This entry records elastic constant C11 and bulk modulus of 13 crystals that contain indium. The values were calculated with SevenNet-l3i5, using SevenNet. Mean atomic masses were taken from the formulas and were not a result of the calculations.

```
crystal,structure,C11 (GPa),bulk modulus (GPa),mean atomic mass (u)
ScAl2InO6,P-3m1,288.3,186.1,30.97
ScInCdO4,R3m,192.5,131.6,48.03
MgScInC,P-6m2,107.3,53.5,49.02
AlIn3N4,Pm-3m,295.1,187.0,53.43
AlIn3N4,P3m1,220.7,139.0,53.43
Zr3InN4,Pm-3m,422.6,240.3,55.57
V6AlIn,Pm-3,160.6,139.7,55.93
TiIn3N4,Pm-3m,306.5,193.6,56.04
ScGa2InSe6,P-3m1,59.2,23.3,77.30
In5CuSe8,F-43m,60.1,52.6,90.67
InAs,rock salt,103.1,58.0,94.87
RbIn6Ag4,P-6m2,45.7,38.0,109.62
In2SnTe,I-42d,38.4,30.8,118.99
```

In most pairs of crystals, the one with the higher bulk modulus also had the higher elastic constant C11. Against this tendency, V6AlIn had a higher bulk modulus than ScInCdO4 (139.7 GPa and 131.6 GPa) but a lower elastic constant C11 (160.6 GPa and 192.5 GPa). Of the crystals listed, Zr3InN4 had the highest bulk modulus, 240.3 GPa, and ScGa2InSe6 the lowest bulk modulus, 23.3 GPa. Crystals that contain nitrogen, 4 in all, averaged 190.0 GPa in bulk modulus, against 79.3 GPa for the remaining ones.